Here are the lattice parameter c, density and mean nearest-neighbour distance I calculated for 9 crystals of space group P-4m2 that contain nitrogen, using r2SCAN+rVV10 as implemented in VASP. The mean atomic mass follows from the formula of each crystal and is not one of the calculated results.

```
crystal	mean atomic mass (u)	c (Å)	density (g/cm³)	mean nearest-neighbour distance (Å)
Cu2NF	40.02	5.546	5.81	1.93
In2AsN	79.64	5.509	6.25	2.33
In2PN	68.66	5.404	5.68	2.30
Ga2PN	46.11	4.938	4.98	2.10
Al2PN	24.74	4.873	2.79	2.06
ScAlN2	24.99	4.654	3.36	1.97
GaAlN2	31.18	4.415	4.77	1.90
B2AsN	27.64	4.275	4.81	1.78
B2PN	16.65	4.133	3.19	1.74
```

The density and the lattice parameter c broadly go together here, so that a higher density usually comes with a larger lattice parameter c. B2AsN and Al2PN go against the trend. With a density of 4.81 g/cm³, B2AsN lies above Al2PN at 2.79 g/cm³, while its lattice parameter c is smaller, at 4.275 Å against 4.873 Å. Cu2NF comes out with the largest lattice parameter c in the table (5.546 Å), and B2PN with the smallest lattice parameter c (4.133 Å).